Below are 11 films that contain aluminium. We calculated their mean nearest-neighbour distance and surface energy with EAM, using LAMMPS.

```
crystal,crystal structure,film,mean nearest-neighbour distance (Å),surface energy (J/m²)
Al2Ni(11-20),P-3m1,11.1 Å,2.46,1.424
Al4Cu3(100),C2/m,4.4 Å,2.52,1.183
Al3Ni(11-20),R-3m,8.5 Å,2.54,1.283
AlCuAg(11-20),P3m1,4.2 Å,2.61,1.345
Al7Co(010),C2/m,5.7 Å,2.64,1.425
Al3Cu(010),C2/m,9.8 Å,2.70,1.266
AlAg(11-20),R-3m,5.9 Å,2.76,1.120
Al3Ag(010),R-3m,4.3 Å,2.76,1.142
AlAg3(100),I4/mmm,8.0 Å,2.83,0.995
ZrAl3(100),I4/mmm,7.9 Å,2.88,1.028
MgAl(11-20),R-3m,9.2 Å,2.88,0.704
```

Compare the surface energy and mean nearest-neighbour distance columns. Mostly, where the surface energy is higher, the mean nearest-neighbour distance is smaller. Compare Al7Co(010) (surface energy 1.425 J/m², mean nearest-neighbour distance 2.64 Å) with Al4Cu3(100) (surface energy 1.183 J/m², mean nearest-neighbour distance 2.52 Å). Al7Co(010) has the higher surface energy, yet the larger mean nearest-neighbour distance.